## Calculated mean nearest-neighbour distance and surface energy: films with (010) faces that contain tin

Here you find 21 films with (010) faces that contain tin. For each of them, the mean nearest-neighbour distance and surface energy were calculated with PBE in the unnamed plane-wave code, and the table shows the results.

```
crystal	crystal structure	film	mean nearest-neighbour distance (Å)	surface energy (J/m²)
Si6Ge2SnC3(010)	Cm	16.2 Å	2.043	1.16
AuPdSn8(010)	C222	5.9 Å	2.800	0.25
Sn3PbO8(010)	Cmmm	6.9 Å	2.052	0.70
SnPbTe2(010)	C2/m	6.9 Å	3.140	0.40
Si3Ge4SnPbC(010)	Cm	5.8 Å	2.297	0.57
Ge2SnTe2S(010)	Cm	6.3 Å	2.630	0.30
CoAgSn2(010)	Pmn2_1	13.8 Å	2.658	0.57
SiGe2Sn3C6(010)	Cm	10.2 Å	1.975	1.76
HfSnO4(010)	Cmmm	6.9 Å	2.009	0.88
GeSnO4(010)	Cmmm	6.6 Å	1.944	0.78
NbSn2(010)	Fddd	5.0 Å	2.772	0.99
SiGeSnN4(010)	P2_1/m	4.7 Å	1.779	1.85
VSn2(010)	Fddd	7.1 Å	2.690	1.04
Si3Ge3Sn2C2(010)	Cm	3.8 Å	2.046	0.62
CuAuSn2(010)	Imm2	16.0 Å	2.672	0.90
Si2Ge3Sn2C(010)	Cm	5.8 Å	2.238	0.40
Na6ZnSn2(010)	C2/m	5.5 Å	2.881	0.28
SnSiO4(010)	Cmmm	13.0 Å	1.863	1.03
Ge2Sn2C(010)	Cm	7.9 Å	2.301	0.41
CuSn4(010)	Ccce	18.1 Å	2.778	0.36
NiAuSn8(010)	C222	5.8 Å	2.721	0.24
```

The largest mean nearest-neighbour distance in the table belongs to SnPbTe2(010) and the smallest mean nearest-neighbour distance to SiGeSnN4(010). Crystals with a larger mean nearest-neighbour distance tend to have a lower surface energy. One exception is NbSn2(010), whose mean nearest-neighbour distance of 2.772 Å is larger than the 2.238 Å of Si2Ge3Sn2C(010), whilst its surface energy, 0.99 J/m², is higher than 0.40 J/m². Compare NbSn2(010) and NiAuSn8(010). Their mean nearest-neighbour distance is almost equal, at 2.772 Å and 2.721 Å, while the surface energy is 0.99 J/m² for NbSn2(010) and 0.24 J/m² for NiAuSn8(010).